# Table of formation energy, density and mean nearest-neighbour distance across crystals of space group Cm

Using r2SCAN in the unnamed code, we computed the formation energy, density and mean nearest-neighbour distance of 14 crystals of space group Cm. The table summarizes what came out. The mean atomic mass is listed for reference only. It is taken from the formula and was not calculated.

```
crystal	formation energy (eV/atom)	mean atomic mass (u)	density (g/cm³)	mean nearest-neighbour distance (Å)
Y2SiSnO7	-3.07	40	4.60	1.8444
Al2GaN3	-1.30	28	4.28	1.8964
Mg4Zn2Te3S3	-1.09	59	3.69	2.4801
Zn2AlAgSeS3	-0.91	55	4.33	2.3299
Al2In2PN3	-0.57	45	4.90	2.0195
Al5GaSb2As4	-0.47	62	4.16	2.4897
ZnCdHg4Se6	-0.43	121	7.14	2.5776
Al2InB3As6	-0.02	54	4.72	2.1949
SiGe8Sn	0.03	73	5.12	2.4505
Si2Ge2Sn	0.07	64	4.47	2.4384
SiGeSn	0.08	73	4.77	2.4706
TaCu5RhMo	0.14	87	10.98	2.5503
SiSnC2	0.21	43	5.50	1.9551
Si3Ge2C	0.23	40	3.91	2.1056
```

The mean nearest-neighbour distance spans a range from 1.8444 Å for Y2SiSnO7 up to 2.5776 Å for ZnCdHg4Se6. In most rows, a higher mean atomic mass is paired with a larger mean nearest-neighbour distance. Treat this as a tendency, not a rule. A counterexample: SiGe8Sn (mean atomic mass 73 u, mean nearest-neighbour distance 2.4505 Å) and Al5GaSb2As4 (mean atomic mass 62 u, mean nearest-neighbour distance 2.4897 Å). The mean atomic mass of SiGe8Sn is higher, yet its mean nearest-neighbour distance is smaller. Si2Ge2Sn and Mg4Zn2Te3S3 form a further exception. Si2Ge2Sn has 64 u for its mean atomic mass and Mg4Zn2Te3S3 has 59 u, so the mean atomic mass of Si2Ge2Sn is higher. Even so, Si2Ge2Sn has a mean nearest-neighbour distance of 2.4384 Å, which is smaller than the 2.4801 Å of Mg4Zn2Te3S3.